### Calculated values of density and volume per atom for crystals that contain phosphorus

For 11 crystals that contain phosphorus, the table gives the density and volume per atom as we calculate them with PBE+D3(BJ), using VASP 6.6.1. The mean atomic mass does not come from the calculations: it follows from the formula.

```
crystal            density (g/cm³)  mean atomic mass (u)  volume per atom (Å³)
InB5P6 (Amm2)                 2.92                    30                16.785
AlGa7P8 (P-6m2)               3.37                    48                23.525
InBPN (Cm)                    4.41                    43                16.058
GaInP2 (Pmn2_1)               4.50                    62                22.720
InP (I-4m2)                   4.73                    73                25.604
Cu2PbP2Cl2 (Fmm2)             5.03                    67                22.035
NbPF (P-6m2)                  5.13                    48                15.403
Ga4Sb3P (P-43m)               5.30                    84                26.461
In5As4P (I-4)                 5.38                    90                27.944
Sn4As3P (Pm-3m)               6.62                    91                22.914
Hg2PCl (P3m1)                 6.81                   117                28.493
```

The density is highest for Hg2PCl, at 6.81 g/cm³, and lowest for InB5P6, at 2.92 g/cm³. Sorting the rows by density shows that the mean atomic mass mostly grows along with it, so a higher density tends to mean a higher mean atomic mass. NbPF and InP go against this tendency. The density of NbPF is higher (5.13 g/cm³ against 4.73 g/cm³), yet its mean atomic mass is lower (48 u against 73 u). For InP the mean atomic mass is higher than for NbPF, yet the density is lower. This follows from the volume per atom, 25.604 Å³ against 15.403 Å³.